Tabulated Debye temperature and elastic constant C33 for crystals that contain cadmium

The following table gives the calculated Debye temperature and elastic constant C33 of 9 crystals that contain cadmium. The calculations were carried out with MACE-MPA-0 in MACE.

```
crystal     structure  elastic Debye temperature (K)  C33 (GPa)
LaCd2SbO6         R-3                          396.9     165.50
BaCdSn2O6          R3                          323.0     125.19
MgCdS2          P-3m1                          284.2     168.15
BeCdSeS          P3m1                          270.7     147.18
Zn3CdSe2S2        R3m                          261.0     109.93
Cd3BiO8          R-3m                          210.3      88.00
BeCd4Se5          I-4                          199.6      60.80
CdSiTeC          P3m1                          184.5     113.24
Cd6TeSe4S        P3m1                          172.0      69.13
```

The values of the Debye temperature extend from 172.0 K, obtained for Cd6TeSe4S, up to 396.9 K, obtained for LaCd2SbO6. In general, a higher elastic constant C33 is accompanied by a higher Debye temperature, although the relation is not strict. An exception is provided by CdSiTeC and Cd3BiO8. The elastic constant C33 is higher for CdSiTeC, at 113.24 GPa compared with 88.00 GPa, yet the Debye temperature of CdSiTeC is lower, at 184.5 K compared with 210.3 K. The crystals LaCd2SbO6 and MgCdS2 have nearly the same elastic constant C33 (165.50 GPa and 168.15 GPa), yet their Debye temperatures differ clearly (396.9 K and 284.2 K).